The effective hole mass and minimum direct gap of crystals that contain barium

In this section we turn to 11 crystals that contain barium, whose effective hole mass and minimum direct gap were calculated with AM05 using SIESTA and are set out in the table below. The mean atomic mass in the table is not a result of the calculations but follows directly from the chemical formula.

| crystal | structure | hole mass (mₑ) | mean atomic mass (u) | minimum direct gap (eV) |
|---|---|---|---|---|
| BaSrH4 | P4/mmm | 0.322 | 38.2 | 1.0 |
| BaSr2Ti3O9 | P-3m1 | 1.109 | 40.0 | 2.0 |
| Ba2NbAlO6 | Fm-3m | 1.146 | 49.1 | 3.0 |
| Ba2ZrTiO6 | Fm-3m | 1.147 | 51.0 | 2.3 |
| BaTiO3 | Amm2 | 1.171 | 46.6 | 2.6 |
| BaSr2Zr3O9 | P-3m1 | 1.216 | 48.7 | 3.4 |
| BaSr2Hf3O9 | P-3m1 | 1.217 | 66.1 | 3.8 |
| BaSr2Zr3O9 | P4/mmm | 1.280 | 48.7 | 3.4 |
| Ba2ScTaO6 | P4/mmm | 1.562 | 59.7 | 1.1 |
| BaClF | P4/nmm | 1.562 | 63.9 | 5.8 |
| Ba3SrTa2O9 | P-3m1 | 1.721 | 67.0 | 3.5 |

Of the crystals listed, Ba3SrTa2O9 has the largest effective hole mass, 1.721 mₑ, and BaSrH4 the smallest, at 0.322 mₑ. Comparing the effective hole mass with the mean atomic mass, one finds that the two mostly rise together, a larger effective hole mass going with a higher mean atomic mass in most of the table. A departure from this tendency is seen for BaSr2Zr3O9 (P4/mmm) and Ba2ZrTiO6. Of the two, BaSr2Zr3O9 (P4/mmm) has the larger effective hole mass, 1.280 mₑ compared with 1.147 mₑ, whereas its mean atomic mass, 48.7 u, is lower than the 51.0 u of Ba2ZrTiO6. The tendency is broken as well by BaTiO3 and Ba2NbAlO6. Of the two, BaTiO3 has the larger effective hole mass (1.171 mₑ against 1.146 mₑ), whereas its mean atomic mass is lower: 46.6 u for BaTiO3 and 49.1 u for Ba2NbAlO6. Although the effective hole mass of BaSr2Zr3O9 (P-3m1) (1.216 mₑ) is close to that of BaSr2Hf3O9 (1.217 mₑ), the two are clearly apart in mean atomic mass, with 48.7 u against 66.1 u.